### Crystals of space group P4/mmm: elastic constant C33, transverse speed of sound and elastic constant C13

This table covers 20 crystals of space group P4/mmm. For each crystal it gives the elastic constant C33, transverse speed of sound and elastic constant C13. The values come from calculations with PET-MAD-S 1.6, run in UPET 0.3.1.

```
crystal	C33 (GPa)	transverse speed of sound (km/s)	C13 (GPa)
ZrMoC2	543	4.05	109.7
Y2Sc5InN8	357	5.06	94.4
Na2TiMoO6	353	4.98	69.1
NbIrRu2	336	3.06	206.5
NbAl6W	303	3.83	50.0
Ni2SO	299	2.90	114.9
TiAl6W	277	4.08	41.3
AlMo3	261	2.72	171.3
InH2F	256	2.69	8.8
YSc2P3	219	4.31	28.4
ZnPt	189	2.06	161.6
Ti3Al2W	179	2.96	90.8
TlPt5Pb	169	1.43	127.6
SrCdF4	153	2.21	59.2
BaYSe2F	153	2.57	15.6
LuAlIn2	104	2.07	43.9
NaAgCl2	71	1.85	25.4
BaSrH4	66	2.89	15.6
NaLiCl2	63	2.99	15.7
Cs2AgAsCl6	36	1.90	13.1
```

Crystals with a higher elastic constant C33 mostly have a higher transverse speed of sound as well. ZnPt and NaLiCl2 form an exception. ZnPt has the higher elastic constant C33 of the two, with 189 GPa against 63 GPa. Its transverse speed of sound, however, is lower, with 2.06 km/s against 2.99 km/s. Of the crystals in the table, 3 contain titanium. For these, the transverse speed of sound averages 4.01 km/s. For the rest, it averages 2.86 km/s.